**Crystals that contain gallium and their calculated band gap, effective electron mass and effective hole mass**

For 10 crystals that contain gallium, the band gap, effective electron mass and effective hole mass were calculated with LDA, using VASP 6.6.1, and the results are collected in the table. The structures used here had been relaxed beforehand with a different method, r2SCAN. The mean atomic mass is given for reference and is obtained from the formula alone.

```
crystal     structure  band gap (eV)  electron mass (mₑ)  mean atomic mass (u)  hole mass (mₑ)
AlGa4As5          R3m           0.47                0.03                    68             0.1
GaIn3Cd2S8         C2           0.82                0.18                    64             0.5
GaInCdS4         Ama2           1.07                0.19                    61             0.6
Ba3Ga2O6       I4/mmm           0.83                0.33                    59             1.2
Ga3InCd2S8         C2           0.94                0.20                    58             0.5
GaCuW2O8         C2/c           0.81                1.73                    52             2.2
CaGaAsO        P6_3mc           1.50                0.12                    50             0.2
AlGa3In2N6       P31m           1.28                0.15                    46             0.4
Al3Ga2InP6       P3m1           1.00                0.15                    43             0.4
Sc2AlGaN4         I-4           2.64                1.81                    30             2.6
```

In most pairs of crystals, the one with the larger effective hole mass also has the larger effective electron mass. GaInCdS4 and Ga3InCd2S8 go against this tendency: GaInCdS4 has the larger effective hole mass (0.6 mₑ against 0.5 mₑ), yet its effective electron mass is smaller, 0.19 mₑ against 0.20 mₑ. The effective hole mass spans from 0.1 mₑ for AlGa4As5 to 2.6 mₑ for Sc2AlGaN4. Averaged over the 5 crystals that contain indium, the effective hole mass is 0.5 mₑ, and over the remaining ones it is 1.3 mₑ.